Calculated density of states near the Fermi level and substitution energy of molybdenum-doped crystals

We calculate the density of states near the Fermi level and substitution energy of 7 molybdenum-doped crystals with PBEsol, using GPAW, and collect the values in the table below.

```
crystal  crystal structure                                                                defect  DOS within 0.4 eV of the Fermi level (states/eV per atom)  substitution energy (eV)
WSi2                I4/mmm   Mo-doped, −1.2% biaxial strain in the (001) plane, cell of 27 atoms                                                        0.1                      -0.5
HfCo2          cubic Laves                                            Mo-doped, cell of 24 atoms                                                        1.2                       0.6
Ti                     hcp  Mo-doped, +1.6% biaxial strain in the (0001) plane, cell of 36 atoms                                                        1.3                       0.7
Ta4CN                P-3m1                                            Mo-doped, cell of 24 atoms                                                        0.4                       0.8
TaNbC2               P-6m2                                            Mo-doped, cell of 32 atoms                                                        0.4                       1.1
Ta2VC3                Immm                                            Mo-doped, cell of 30 atoms                                                        0.4                       1.3
Ti2NbN3             I4/mmm                                            Mo-doped, cell of 30 atoms                                                        0.4                       1.7
```

In this table, the density of states near the Fermi level and the substitution energy show no clear relation. Of all entries, Mo-doped Ti2NbN3 reaches the highest substitution energy (1.7 eV), while Mo-doped WSi2 shows the lowest (-0.5 eV).

Defect energies here are for neutral defects, with the pure elements as the reference for added or removed atoms.